Calculated mean nearest-neighbour distance, lattice parameter b and density of crystals of space group Cm that contain arsenic

For 14 crystals of space group Cm that contain arsenic, the mean nearest-neighbour distance, lattice parameter b and density were calculated with LDA using the unnamed code, and the results are collected below.

| crystal | mean nearest-neighbour distance (Å) | b (Å) | density (g/cm³) |
|---|---|---|---|
| AlGa2InAsP3 | 2.368 | 3.93 | 4.3 |
| Al5GaAs3P2N | 2.217 | 3.80 | 3.6 |
| GaAlAs2 | 2.427 | 3.96 | 4.6 |
| Al6As3P2N | 2.215 | 3.78 | 3.4 |
| AlGa2InBi3As | 2.602 | 4.36 | 6.8 |
| Ga3B3Sb5As | 2.287 | 3.91 | 6.0 |
| AlGa3B2Sb5As | 2.357 | 4.01 | 5.6 |
| Al2Ga3BSb5As | 2.448 | 4.13 | 5.3 |
| Ga6As3P2N | 2.225 | 3.77 | 5.2 |
| Nb4AsP3 | 2.516 | 3.32 | 7.1 |
| AlGa2InSb3As | 2.556 | 4.27 | 5.4 |
| AlGa5As3P2N | 2.226 | 3.75 | 5.0 |
| Al3Ga3Sb5As | 2.569 | 4.26 | 5.0 |
| Al4Ga2As3P2N | 2.215 | 3.80 | 4.0 |

Of all entries, AlGa2InBi3As has the largest lattice parameter b, at 4.36 Å, and Nb4AsP3 the smallest lattice parameter b, at 3.32 Å. Across the table, a larger mean nearest-neighbour distance and a larger lattice parameter b generally occur together. The trend does not hold for Nb4AsP3 and Ga3B3Sb5As, among others: Nb4AsP3 has the larger mean nearest-neighbour distance of the two (2.516 Å against 2.287 Å) but a smaller lattice parameter b (3.32 Å against 3.91 Å). A mean lattice parameter b of 3.74 Å holds for the 7 crystals that contain phosphorus, compared with 4.13 Å for the remaining ones.